The table below lists the outward shift of the neighbours, maximum shift of a host atom and gap between filled and empty levels of 17 oxygen vacancies, calculated with r2SCAN in the unnamed code.

```
crystal	crystal structure	defect	mean outward shift of neighbours (Å)	max. shift of a host atom (Å)	gap between filled and empty levels (eV)
K3NbO8	I-42m	O vacancy (5-fold site), cell of 23 atoms	-0.609	0.6	3.2
MnHO2	P2_1/c	O vacancy (4-fold site), cell of 31 atoms	0.028	0.5	0.9
Mg5Cd2O7	C2/m	O vacancy (site 4 of 4), cell of 41 atoms	-0.076	0.7	2.5
YScSiO5	C2	O vacancy (site 2 of 10), cell of 31 atoms	0.025	0.1	1.4
LaYAl2O6	Imm2	O vacancy (site 2 of 3), cell of 59 atoms	0.009	0.0	1.9
NaMgBO3	C2/c	O vacancy (5-fold site), cell of 35 atoms	-0.179	0.2	3.3
ZnCdSn2O6	R3	O vacancy (4-fold site), cell of 39 atoms	-0.057	0.3	1.6
Si2GeSnO8	P1	O vacancy (site 6 of 8), cell of 23 atoms	-0.297	0.6	3.9
MgGa2O4	Imma	O vacancy (next to 3 Ga and 1 Mg), cell of 27 atoms	-0.030	0.3	1.9
Ba2LaTaO6	R-3	O vacancy, cell of 39 atoms	0.031	0.3	0.7
Si3Sn9O16	C222	O vacancy (site 5 of 6), cell of 27 atoms	0.378	0.4	0.4
Ga3InO6	Cm	O vacancy (site 2 of 6), cell of 29 atoms	-0.191	0.2	2.6
Zn2CdO3	P6_3mc	O vacancy (next to 3 Cd and 1 Zn), cell of 47 atoms	-0.191	0.3	0.5
HfVO4	P2_1	O vacancy (site 1 of 4), cell of 23 atoms	0.121	0.4	0.4
GeSnO4	P2/c	O vacancy (next to 2 Ge and 1 Sn), cell of 23 atoms	-0.071	0.5	2.0
WO3	P4/ncc	O vacancy (next to 1 W), cell of 31 atoms	0.582	0.6	0.0
BaO	NiAs type	O vacancy, cell of 35 atoms	0.088	0.1	0.4
```

In most cases, the crystal with the larger outward shift of the neighbours has the smaller gap between filled and empty levels. Against the tendency, the gap between filled and empty levels of the O vacancy in LaYAl2O6 is larger than that of the O vacancy in Zn2CdO3 (1.9 eV against 0.5 eV), even though the O vacancy in LaYAl2O6 has the larger outward shift of the neighbours (0.009 Å against -0.191 Å). The largest outward shift of the neighbours belongs to the O vacancy in WO3, at 0.582 Å. The smallest belongs to the O vacancy in K3NbO8, at -0.609 Å.